Results for films that contain sodium: minimum direct gap, ionisation energy and electron affinity

For 13 films that contain sodium we calculated the minimum direct gap, ionisation energy and electron affinity with PBEsol in VASP, and the results are in the table below. The crystal structures had been relaxed with PBE before these calculations.

| crystal | crystal structure | film | minimum direct gap (eV) | ionisation energy (eV) | electron affinity (eV) |
|---|---|---|---|---|---|
| NaSrP(10-10) | P-62m | 6.7 Å | 0.37 | 2.8 | 2.47 |
| NaMgAs(001) | P4/nmm | 7.2 Å | 1.06 | 3.0 | 2.00 |
| NaS(10-10) | P-62m | 17.7 Å | 1.11 | 3.8 | 3.50 |
| Na2S(010) | Pnma | 8.6 Å | 1.88 | 4.0 | 2.11 |
| Na5La3Lu2O10(110) | – | 8 Å, Lu at the surface | 2.14 | 4.4 | 2.28 |
| Na3HF2(100) | C2/m | 15.1 Å | 3.69 | 4.5 | 0.86 |
| NaBiO2(001) | C2/c | 9.6 Å | 1.89 | 4.6 | 2.74 |
| Na2LaLuS4(010) | C2/m | 10.1 Å | 2.05 | 4.7 | 2.69 |
| Na3ICl2(10-10) | P-3m1 | 11.0 Å | 3.14 | 5.7 | 2.60 |
| RbNaICl(110) | P4mm | 6.5 Å | 4.08 | 5.9 | 1.87 |
| Na3AsS4(001) | P-42_1c | 10.8 Å | 1.79 | 6.0 | 4.18 |
| Na5I2Cl3(100) | C2/m | 18.4 Å | 3.46 | 6.6 | 3.13 |
| RbNaTiF6(110) | F-43m | 9.0 Å | 4.15 | 8.3 | 4.16 |

Of all crystals in the table, RbNaTiF6(110) has the highest ionisation energy (8.3 eV) and NaSrP(10-10) the lowest ionisation energy (2.8 eV). There is a rough trend that the minimum direct gap is larger where the ionisation energy is higher. Na3AsS4(001) and Na3HF2(100) go the other way. Although the ionisation energy of Na3AsS4(001) (6.0 eV) is higher than that of Na3HF2(100) (4.5 eV), the minimum direct gap of Na3AsS4(001) (1.79 eV) is smaller than that of Na3HF2(100) (3.69 eV). RbNaICl(110) and Na3AsS4(001) are a good example that a similar ionisation energy does not mean a similar minimum direct gap: 5.9 eV and 6.0 eV, but 4.08 eV and 1.79 eV.